Calculations with r2SCAN in the unnamed code provide the density, c-axis phonon-limited resistivity at 300 K and volume per atom of 8 crystals of two elements, which are given in the table below.

| crystal | structure | density (g/cm³) | c-axis phonon-limited resistivity at 300 K (μΩ cm) | volume per atom (Å³) |
|---|---|---|---|---|
| CoW | P4/mmm | 15.69 | 7.5 | 12.85 |
| CuPt | R-3m | 15.77 | 4.9 | 13.61 |
| InCu3 | P6_3/mmc | 9.17 | 4.7 | 13.83 |
| Pt3Rh | P4/mmm | 19.16 | 13.9 | 14.91 |
| Ti5Cu3 | P4/mmm | 5.97 | 49.1 | 14.95 |
| W3Mo | P4/mmm | 16.96 | 5.4 | 15.85 |
| TiW2 | CdI2 type | 14.44 | 16.2 | 15.93 |
| Zr2Ni | I4/mcm | 7.30 | 110.1 | 18.30 |

On the whole, the crystals with the higher c-axis phonon-limited resistivity at 300 K are also those with the larger volume per atom. Not every pair follows this pattern. For CoW the c-axis phonon-limited resistivity at 300 K is 7.5 μΩ cm and for InCu3 it is 4.7 μΩ cm, so CoW has the higher c-axis phonon-limited resistivity at 300 K, yet the volume per atom of CoW, 12.85 Å³, is smaller than the 13.83 Å³ of InCu3. Zr2Ni shows the highest c-axis phonon-limited resistivity at 300 K in the table (110.1 μΩ cm), while the lowest belongs to InCu3 (4.7 μΩ cm).